Crystals of space group Cm: formation energy, volume per atom and maximum zone-centre phonon frequency without LO shift

This table brings together 12 crystals of space group Cm and reports their formation energy, volume per atom and maximum zone-centre phonon frequency without LO shift, which we compute with PET-MAD-S 1.6 in UPET 0.3.1.

```
crystal      formation energy (eV/atom)  volume per atom (Å³)  max. phonon at Γ, no LO shift (cm⁻¹)
Ga2B2PN3                         -0.468                  10.2                                   983
ZrHfTi2N4                        -1.940                  10.8                                   596
Zr6HfCN6                         -1.873                  12.2                                   570
GaInSbN                           0.345                  20.2                                   559
Si9Ge5                            0.002                  21.0                                   491
AlGa2In3P6                       -0.453                  22.9                                   418
Mg5Cd5Se8S2                      -1.139                  26.8                                   358
Ga5SbAs3P                        -0.395                  23.4                                   336
Al2InBi2As                       -0.160                  30.6                                   330
Ga6Bi5Sb                         -0.061                  31.6                                   201
Ge2Bi2Te5                        -0.114                  33.4                                   166
Pb2Bi2Te5                        -0.340                  36.9                                   118
```

Of all entries, Pb2Bi2Te5 shows the largest volume per atom (36.9 Å³), while Ga2B2PN3 shows the smallest (10.2 Å³). On the whole, the maximum zone-centre phonon frequency without LO shift falls as the volume per atom rises: where the volume per atom is larger, the maximum zone-centre phonon frequency without LO shift is mostly lower. Compare Mg5Cd5Se8S2 with Ga5SbAs3P: the volume per atom of Mg5Cd5Se8S2, 26.8 Å³, exceeds that of Ga5SbAs3P, 23.4 Å³, yet the maximum zone-centre phonon frequency without LO shift of Mg5Cd5Se8S2, 358 cm⁻¹, is higher than the 336 cm⁻¹ of Ga5SbAs3P. A mean volume per atom of 13.3 Å³ characterizes the 4 crystals that contain nitrogen, while the remaining crystals average 28.3 Å³.